**Calculated volume per atom and density of crystals of space group Pm-3m**

Here you find 11 crystals of space group Pm-3m with their volume per atom and density, all calculated with LDA using the unnamed plane-wave code.

```
crystal,volume per atom (Å³),density (g/cm³)
Be,9.8,1.5
Re,16.4,18.9
Mo,16.7,9.5
Ge,18.5,6.5
Ag,18.5,9.7
Au,19.0,17.2
Cl,20.7,2.8
Mg,25.9,1.6
Pb,31.1,11.1
Bi,32.7,10.6
Ca,38.2,1.7
```

Sorting the table by volume per atom does not bring the density values into any recognizable order. Density is the mean atomic mass divided by the volume per atom. With the mass in u and the volume in Å³, multiplying by 1.6605 gives g/cm³. No crystal in the table has a volume per atom above that of Ca (38.2 Å³) or below that of Be (9.8 Å³).